## Crystals of space group Cm that contain phosphorus: Debye temperature and Poisson's ratio

For 12 crystals of space group Cm that contain phosphorus, the Debye temperature and Poisson's ratio were calculated with PET-OMAD-S, using UPET 0.3.1, and the results are collected in the following table. The mean atomic mass is not a result of the calculations. It follows directly from the chemical formula.

```
crystal    elastic Debye temperature (K)  Poisson's ratio  mean atomic mass (u)
Ga4SbAsP2                         324.53            0.259                 67.19
In4BP5                            324.01            0.293                 62.50
TaNbWP3                           449.84            0.265                 91.77
In4As2PN                          256.46            0.315                 81.76
Al5SbAs3P                         360.34            0.273                 51.24
B4Sb2AsP                          544.53            0.203                 49.08
Al2GaPN2                          635.36            0.258                 30.45
In4SbAs2P                         224.80            0.302                 95.23
In5AsP2N2                         294.25            0.311                 73.90
In4SbAsP2                         237.33            0.301                 89.74
Al2In4PN5                         417.59            0.315                 51.19
Al4SbAsP2                         384.05            0.279                 45.82
```

The Debye temperature ranges from 224.80 K for In4SbAs2P to 635.36 K for Al2GaPN2. On the whole, the crystals with the higher mean atomic mass are those with the lower Debye temperature. An exception is TaNbWP3. Its mean atomic mass of 91.77 u exceeds the 62.50 u of In4BP5, but its Debye temperature, 449.84 K, is higher than that of In4BP5, 324.01 K. A mean Debye temperature of 292.41 K is found for the 6 crystals that contain indium, compared with 449.77 K for the rest. Calculations of this kind do not show whether all of these crystals can be made, and some of them exist only on paper.